### Computed layer spacing and mean nearest-neighbour distance across sheets that contain selenium

Calculated layer spacing and mean nearest-neighbour distance are given for 11 sheets that contain selenium, using LDA as implemented in CP2K.

| crystal | form | layer spacing (Å) | mean nearest-neighbour distance (Å) |
|---|---|---|---|
| NiSe | 2 layers | 5.15 | 2.319 |
| CuSe | 2 layers | 6.45 | 2.389 |
| Sc2GeTe2Se2 | turned 180°, Se over Te | 14.13 | 2.679 |
| Bi3Se4 | 2 layers | 12.18 | 2.887 |
| MoSe2 | 3 layers | 6.36 | 2.510 |
| MnPSe3 | 2 layers | 6.40 | 2.294 |
| Mo3Se2S4 | 2 layers | 6.16 | 2.410 |
| In2SeS | parallel, S over In | 8.06 | 2.565 |
| GaSe | 2 layers | 7.89 | 2.426 |
| GaInSe2 | 2 layers | 8.10 | 2.536 |
| GeSeS | 2 layers | 5.79 | 2.449 |

The largest mean nearest-neighbour distance in the table belongs to Bi3Se4 (2.887 Å), the smallest to MnPSe3 (2.294 Å). The data show a tendency for mean nearest-neighbour distance to be larger where layer spacing is larger. For CuSe and GeSeS, the trend is reversed: 6.45 Å against 5.79 Å in layer spacing, but 2.389 Å against 2.449 Å in mean nearest-neighbour distance, so the mean nearest-neighbour distance of CuSe is smaller.